### Point defects in crystals that contain nitrogen compared by defect formation energy and maximum shift of a host atom

For 11 point defects in crystals that contain nitrogen, the table gives defect formation energy and maximum shift of a host atom. Everything in it was computed with PET-OMat-S in UPET 0.3.1.

```
crystal	crystal structure	defect	defect formation energy (eV)	max. shift of a host atom (Å)
Al3BN4	P-42m	Al vacancy (site 2 of 2), +2.4% biaxial strain in the (001) plane, cell of 31 atoms	7.650	0.199
ZrHfN2	P4/mmm	N interstitial, cell of 33 atoms	2.843	0.338
TiNb2MoN4	P3m1	Nb-on-Mo antisite, cell of 32 atoms	-1.427	0.033
Hf2TiCN2	P-3m1	C vacancy, cell of 23 atoms	1.887	0.054
Mn2HN	R-3m	H vacancy, cell of 27 atoms	0.143	0.022
AlIn5N6	P3m1	N vacancy (site 6 of 6), cell of 35 atoms	1.742	0.160
VMoN2	P-3m1	Mo vacancy, cell of 35 atoms	1.496	0.134
GaInN2	Cm	N interstitial, cell of 37 atoms	3.056	0.569
TiMo3CN3	P3m1	Mo vacancy (site 2 of 3), cell of 31 atoms	3.841	0.229
Zr3AlN	Cmcm	Al-on-Zr antisite (15-fold site), cell of 30 atoms	1.706	0.083
YAlGa4N6	Cm	Ga vacancy (site 2 of 2), cell of 35 atoms	7.168	0.226
```

Broadly, the crystals with a larger maximum shift of a host atom are the ones with a higher defect formation energy, though there are exceptions. It doesn't hold for the N interstitial in ZrHfN2 and the Al vacancy in Al3BN4. With 0.338 Å against 0.199 Å, the N interstitial in ZrHfN2 has the larger maximum shift of a host atom of the two, yet its defect formation energy (2.843 eV) is lower than that of the Al vacancy in Al3BN4 (7.650 eV). At the top end for maximum shift of a host atom is the N interstitial in GaInN2 with 0.569 Å. At the bottom is the H vacancy in Mn2HN with 0.022 Å.

The defects are neutral, and their energies refer to atoms exchanged with the pure elements.